## Calculated defect formation energy, outward shift of the neighbours and maximum shift of a host atom of point defects in crystals that contain germanium

For 8 point defects in crystals that contain germanium, the defect formation energy, outward shift of the neighbours and maximum shift of a host atom were calculated with PBEsol using the unnamed plane-wave code, and the results are given in the table.

| crystal | crystal structure | defect | defect formation energy (eV) | mean outward shift of neighbours (Å) | max. shift of a host atom (Å) |
|---|---|---|---|---|---|
| CoNiSiGe | Pmn2_1 | Si-on-Ge antisite, cell of 32 atoms | -0.544 | -0.05 | 0.100 |
| GeBi2Te4 | – | Bi-on-Ge antisite, sheet, cell of 28 atoms | -0.010 | 0.25 | 0.252 |
| Si2Ge | Cm | Si-on-Ge antisite (site 3 of 3), cell of 36 atoms | -0.009 | -0.04 | 0.040 |
| Si3Ge | P3m1 | Si-on-Ge antisite (site 3 of 3), cell of 48 atoms | 0.083 | -0.03 | 0.043 |
| Ti3Co3SiGe2 | P-6 | Co-on-Ti antisite, cell of 27 atoms | 1.705 | -0.03 | 0.164 |
| Ge3Sn | Fmm2 | Sn vacancy, cell of 31 atoms | 2.257 | -0.36 | 0.545 |
| Co2SiGe | P2_1 | Si-on-Co antisite (next to 6 Co, 3 Ge and 4 Si), cell of 32 atoms | 3.227 | 0.02 | 0.198 |
| ThGeSe | I4/mmm | Se vacancy, cell of 29 atoms | 4.074 | 0.01 | 0.054 |

The largest maximum shift of a host atom in the table is found for the Sn vacancy in Ge3Sn (0.545 Å), and the smallest maximum shift of a host atom for the Si-on-Ge antisite in Si2Ge (0.040 Å). A clear correlation between defect formation energy and maximum shift of a host atom is not found in the present data. For the remaining crystals the mean maximum shift of a host atom is 0.284 Å, whereas for the 5 crystals that contain silicon it is 0.109 Å. Neutral defects are assumed throughout, and atoms added or removed are taken from or given to the pure elements.